For 8 crystals that contain cobalt, the net spin moments per atom were calculated with rSCAN using VASP, and the results are given below. The calculations used crystal structures that had been relaxed beforehand with r2SCAN. The column for mean atomic mass follows from the formula of each crystal and does not depend on the calculations.

```
crystal       structure  net moment per atom (μB)  mean atomic mass (u)
Co3C               Pnma                     0.966                    47
In3Co3Ni2Pd4       P3m1                     0.523                    89
CoNi2Ir3Si3        P3m1                     0.251                    93
Rb2NaCoF6         Fm-3m                     0.400                    37
CoNi6Sn          P4/mmm                     0.572                    66
CdCoO2           P4/mmm                     0.750                    51
CoRu          NiAs type                     1.070                    80
Fe5Co2Ni2Pt        P4mm                     2.063                    71
```

No clear connection between the net spin moment per atom and the mean atomic mass can be seen in this table.